Calculations with PBEsol in VASP were made for 13 films with (010) faces that contain platinum, and the work function and density of states near the Fermi level obtained from them are listed below. The atomic positions and cells had been relaxed with PBE before the present calculations were made.

| crystal | crystal structure | film | work function (eV) | DOS within 0.2 eV of the Fermi level (states/eV per atom) |
|---|---|---|---|---|
| NiPtSiGe(010) | P2_1/m | 3.6 Å | 4.579 | 0.37 |
| PtSi(010) | – | 7 Å, Pt at the surface | 4.954 | 0.38 |
| PdPtSi2(010) | Pmc2_1 | 18.2 Å | 4.855 | 0.43 |
| NiPtSi2(010) | Pmc2_1 | 17.6 Å | 4.786 | 0.44 |
| PtGe2(010) | Pnnm | 15.7 Å | 4.600 | 0.45 |
| NiPtGe2(010) | Pmc2_1 | 12.1 Å | 4.805 | 0.56 |
| TiPtSi2(010) | – | 9 Å, Si at the surface | 4.831 | 0.59 |
| Ti2AlPt2Si3(010) | – | 9 Å, Al at the surface | 4.567 | 0.62 |
| CoPtSi2(010) | – | 7 Å, Co at the surface | 4.787 | 0.62 |
| Ti2Pt2Si3Ge(010) | – | 9 Å, Ge at the surface | 4.631 | 0.62 |
| Fe3CoNiPt(010) | Amm2 | 7.4 Å | 4.761 | 1.11 |
| VNiPt(010) | Imm2 | 7.3 Å | 4.648 | 1.31 |
| NiPtRu2(010) | C2/m | 8.1 Å | 4.875 | 1.75 |

Across these crystals, the work function did not follow the density of states near the Fermi level in any recognisable way. Crystals that contain germanium, of which there were 4, had a mean work function of 4.654 eV, compared with 4.785 eV for all others.